Crystals of space group Fd-3m compared by net spin moments per atom

For 7 crystals of space group Fd-3m, the net spin moments per atom were calculated with r2SCAN in VASP. The results are listed in the table below. All calculations used structures previously relaxed with PBE+U. No calculation is involved in the mean atomic mass, which follows from the composition given by the formula.

| crystal | mean atomic mass (u) | net moment per atom (μB) |
|---|---|---|
| Ni2Ag2OF6 | 42 | 0.00 |
| Mg2Mn2OF6 | 26 | 0.00 |
| Cd2Ni2OF6 | 43 | 0.00 |
| V2In2O7 | 40 | 0.09 |
| Mn2Au2OF6 | 58 | 0.73 |
| Mn2Ag2OF6 | 41 | 0.84 |
| Mn2Cu2OF6 | 33 | 1.00 |

Here the net spin moment per atom and the mean atomic mass do not vary together in any recognizable way. Of the crystals in the table, 4 contain manganese. Their mean net spin moment per atom is 0.64 μB, against 0.03 μB for the remaining crystals.